Results for crystals that contain nitrogen: band gap and effective electron mass

For 9 crystals that contain nitrogen, the band gap and effective electron mass were calculated with PBE, using SIESTA 5.4.2, and are collected in the following table. Structural relaxation had been carried out beforehand with PBEsol.

| crystal | structure | band gap (eV) | electron mass (mₑ) |
|---|---|---|---|
| AlGa2In3N6 | P31m | 0.7 | 0.1 |
| Al3GaIn2N6 | Cm | 1.8 | 0.2 |
| YScGaN3 | Cm | 0.7 | 0.3 |
| LaSc4InN6 | C2/m | 0.9 | 0.4 |
| Sc5AlIn2N8 | P2 | 1.3 | 0.5 |
| HfTiPb2N4 | Pmc2_1 | 1.9 | 0.5 |
| Hf2GeN2O3 | Cmc2_1 | 2.0 | 1.2 |
| ScAlN2 | R3m | 3.0 | 1.8 |
| Sc4N3F3 | C2 | 1.9 | 1.9 |

- The band gap and the effective electron mass broadly rise together: the crystals with a larger band gap mostly have a larger effective electron mass.
- Against this tendency, Al3GaIn2N6 has a larger band gap than LaSc4InN6 (1.8 eV against 0.9 eV) and still a smaller effective electron mass (0.2 mₑ against 0.4 mₑ).
- The 3 crystals that contain gallium have a mean effective electron mass of 0.2 mₑ, and the others one of 1.1 mₑ.
- The effective electron mass is largest for Sc4N3F3 (1.9 mₑ) and smallest for AlGa2In3N6 (0.1 mₑ).

As is usual for PBE, the calculated band gaps are expected to be smaller than measured ones.